# Computed values of surface energy and mean nearest-neighbour distance across films that contain arsenic

Listed below are 12 films that contain arsenic together with their surface energy and mean nearest-neighbour distance. Each value is the result of a MACE-MPA-0 calculation performed in MACE 0.3.16.

```
crystal          crystal structure    film  surface energy (J/m²)  mean nearest-neighbour distance (Å)
In2SbAs(11-20)                R-3m   8.3 Å                   0.31                                 2.81
Ga2InAs3(11-20)               P3m1   6.3 Å                   0.50                                 2.49
GaAs(11-20)               wurtzite  10.0 Å                   0.52                                 2.47
AlIn2As3(010)                   Cc  19.2 Å                   0.53                                 2.53
AlGa4As5(100)                 Imm2   8.1 Å                   0.58                                 2.46
GaAlAs2(11-20)                 R3m  10.0 Å                   0.62                                 2.46
AlAs(110)              zinc blende  14.1 Å                   0.65                                 2.45
Ga2AsP(100)                 Pmn2_1   5.9 Å                   0.66                                 2.37
Al2AsP(11-20)                  R3m   3.9 Å                   0.66                                 2.34
CaPd2As2(100)               I4/mmm   8.6 Å                   0.72                                 2.62
LiZnFe2As2(110)               Pmma   5.8 Å                   0.98                                 2.43
Co2W2BAs(100)               Pmn2_1   5.1 Å                   2.52                                 2.18
```

No crystal in the table exceeds the mean nearest-neighbour distance of In2SbAs(11-20), which is 2.81 Å, and none falls below that of Co2W2BAs(100), which is 2.18 Å. Crystals with a larger mean nearest-neighbour distance tend to have a lower surface energy, although the relation is not strict. One departure from the trend concerns CaPd2As2(100) and AlGa4As5(100). With a mean nearest-neighbour distance of 2.62 Å, CaPd2As2(100) lies above AlGa4As5(100) at 2.46 Å, but its surface energy, 0.72 J/m², is higher than that of AlGa4As5(100), 0.58 J/m².